## Crystals that contain sulfur compared by birefringence, refractive index and band gap

Using the unnamed code at the r2SCAN+D4 level, the birefringence, refractive index and band gap were obtained for 11 crystals that contain sulfur. They are listed below.

| crystal | structure | birefringence, extraordinary less ordinary index | long-wavelength refractive index | band gap (eV) |
|---|---|---|---|---|
| Be4SO3 | P-43m | 0.0000 | 1.913 | 3.35 |
| LiMg2InS4 | I-42m | 0.0264 | 2.041 | 3.32 |
| KMg2InS4 | I-42m | -0.0399 | 2.047 | 2.97 |
| Be4S3O | P-43m | 0.0000 | 2.195 | 2.96 |
| Mg2InAgS4 | I-42m | -0.0321 | 2.198 | 2.25 |
| BeS | zinc blende | 0.0000 | 2.228 | 3.57 |
| ZnS | wurtzite | 0.0241 | 2.320 | 2.83 |
| Zn3CdS4 | P-43m | 0.0000 | 2.338 | 2.34 |
| CdS | zinc blende | 0.0000 | 2.343 | 1.57 |
| Zn4SeS3 | P-43m | 0.0000 | 2.380 | 2.45 |
| Zn2GaAgS4 | I-42m | -0.0215 | 2.420 | 2.09 |

On the whole, the refractive index is lower where the band gap is larger. Compare BeS with KMg2InS4: the band gap is 3.57 eV and 2.97 eV respectively, so BeS has the larger band gap, yet its refractive index is higher (2.228 against 2.047). The mean band gap is 3.29 eV over the 3 crystals that contain beryllium and 2.48 eV over the remainder.